This table collects PBEsol results for the band gap and surface energy of 10 films that contain tellurium. I performed the calculations with GPAW 26.7.0.

```
crystal          crystal structure    film  band gap (eV)  surface energy (J/m²)
GaAgTeSe(11-20)               P3m1   3.8 Å          1.723                   −0.1
Hg2TeS(11-20)                 P3m1   8.8 Å          0.882                    0.1
Ga2Te3(11-20)                 R-3m   4.1 Å          1.059                    0.1
Cd3HgTe4(010)                   Cm   9.2 Å          1.398                    0.2
HgCdTe2(11-20)                 R3m   9.2 Å          0.979                    0.2
Zn2TeSe(11-20)                P3m1   4.1 Å          2.739                    0.3
GeBiTe2(11-20)                R-3m   6.2 Å          0.000                    0.5
CdTe(10-10)                 P3_121  13.1 Å          0.567                    0.5
TaTe2(010)                    C2/m   3.6 Å          0.000                    0.6
ZrTe(10-10)              NiAs type   6.4 Å          0.000                    0.7
```

I observe a tendency for the surface energy to decrease as the band gap increases, with some exceptions. An exception: Zn2TeSe(11-20) has a larger band gap than Hg2TeS(11-20) (2.739 eV against 0.882 eV), yet its surface energy of 0.3 J/m² is higher than the 0.1 J/m² of Hg2TeS(11-20).